Copper-doped crystals that contain magnesium: change in volume per atom, distance to the site's neighbours and density of states near the Fermi level

The table below lists the change in volume per atom, distance to the site's neighbours and density of states near the Fermi level of 6 copper-doped crystals that contain magnesium, all calculated with PBEsol in the unnamed plane-wave code.

```
crystal	crystal structure	defect	change in volume (%)	mean distance to neighbours (Å)	DOS within 0.4 eV of the Fermi level (states/eV per atom)
LiMg7	P-6m2	Cu-doped, +0.5% biaxial strain in the (0001) plane, cell of 24 atoms	-2.2	3.055	0.4
MgSc	CsCl type	Cu-doped, cell of 32 atoms	-1.9	2.899	1.1
YMgAg	P-62m	Cu-doped, cell of 27 atoms	-0.9	2.958	0.9
CeMgPd	P-62m	Cu-doped, cell of 27 atoms	-0.2	2.977	3.1
Mg2VO4	spinel	Cu-doped, cell of 28 atoms	-0.1	2.133	0.3
MgMnMo2N4	P-3m1	Cu-doped, cell of 32 atoms	-0.1	2.210	0.3
```

On the whole, the distance to the site's neighbours and the change in volume per atom move in opposite directions: where the distance to the site's neighbours is larger, the change in volume per atom is usually smaller. One exception is Cu-doped CeMgPd. Its distance to the site's neighbours of 2.977 Å is larger than the 2.899 Å of Cu-doped MgSc, but its change in volume per atom, at -0.2 %, is larger than that of Cu-doped MgSc, at -1.9 %. The largest distance to the site's neighbours belongs to Cu-doped LiMg7 (3.055 Å), while Cu-doped Mg2VO4 has the smallest (2.133 Å).